Calculated elastic constant C33, elastic constant C44 and Young's modulus for crystals that contain scandium

The table lists elastic constant C33, elastic constant C44 and Young's modulus for 8 crystals that contain scandium, all calculated with PET-OMAD-S in UPET.

```json
[
  {"crystal": "Cs2ScCuBr6", "structure": "P4/mmm", "C33 (GPa)": 17, "C44 (GPa)": 10, "Young's modulus (GPa)": 30.44},
  {"crystal": "NaSc2CuTe4", "structure": "P4/mmm", "C33 (GPa)": 136, "C44 (GPa)": 16, "Young's modulus (GPa)": 68.50},
  {"crystal": "ScAl2Sb3", "structure": "P-6m2", "C33 (GPa)": 97, "C44 (GPa)": 27, "Young's modulus (GPa)": 62.12},
  {"crystal": "YScN2", "structure": "R3m", "C33 (GPa)": 202, "C44 (GPa)": 31, "Young's modulus (GPa)": 100.56},
  {"crystal": "Sc6SnB2Sb", "structure": "P4/mmm", "C33 (GPa)": 204, "C44 (GPa)": 60, "Young's modulus (GPa)": 165.90},
  {"crystal": "ScZn2", "structure": "I4/mmm", "C33 (GPa)": 121, "C44 (GPa)": 61, "Young's modulus (GPa)": 109.96},
  {"crystal": "ScBN2", "structure": "P4/mmm", "C33 (GPa)": 414, "C44 (GPa)": 148, "Young's modulus (GPa)": 403.49},
  {"crystal": "Sc4AlN5", "structure": "I4/m", "C33 (GPa)": 401, "C44 (GPa)": 167, "Young's modulus (GPa)": 378.67}
]
```

The highest Young's modulus in the table is that of ScBN2 (403.49 GPa), the lowest that of Cs2ScCuBr6 (30.44 GPa). Where the elastic constant C33 is higher, the Young's modulus tends to be higher as well. Against the trend, NaSc2CuTe4 has a Young's modulus of 68.50 GPa, lower than the 109.96 GPa of ScZn2, even though its elastic constant C33 of 136 GPa is higher than the 121 GPa of ScZn2.